### Elastic constant C33, elastic constant C12, elastic constant C13 and basal-plane lattice thermal conductivity at 300 K of crystals of space group P3m1

The table lists the elastic constant C33, elastic constant C12, elastic constant C13 and basal-plane lattice thermal conductivity at 300 K of 9 crystals of space group P3m1, all calculated with r2SCAN in the unnamed plane-wave code.

```
crystal      C33 (GPa)  C12 (GPa)  C13 (GPa)  basal-plane lattice thermal conductivity at 300 K (W/(m K))
Si5Ge           199.34      49.15       39.4                                                           82
Si7Ge5          208.80      47.07       27.3                                                           67
GaAlAs2         163.31      48.05       31.5                                                           43
Al2GaSbAs2      138.01      37.39       32.3                                                           33
Ga2InAs2P       148.62      40.11       35.0                                                           21
Al3GaIn2Sb6     109.98      33.82       23.6                                                           18
Ga2InSbAs2      122.20      36.64       29.3                                                           12
ZnCd3Te2Se2      85.56      36.12       32.5                                                            5
Cd2HgS3          92.52      49.09       43.4                                                            3
```

Of all entries, Si5Ge has the highest basal-plane lattice thermal conductivity at 300 K, 82 W/(m K), and Cd2HgS3 the lowest, 3 W/(m K). The table shows a tendency for the basal-plane lattice thermal conductivity at 300 K to rise along with the elastic constant C33. Si7Ge5 and Si5Ge go against this tendency. Si7Ge5 has the higher elastic constant C33 (208.80 GPa against 199.34 GPa), yet its basal-plane lattice thermal conductivity at 300 K, 67 W/(m K), is lower than that of Si5Ge, 82 W/(m K).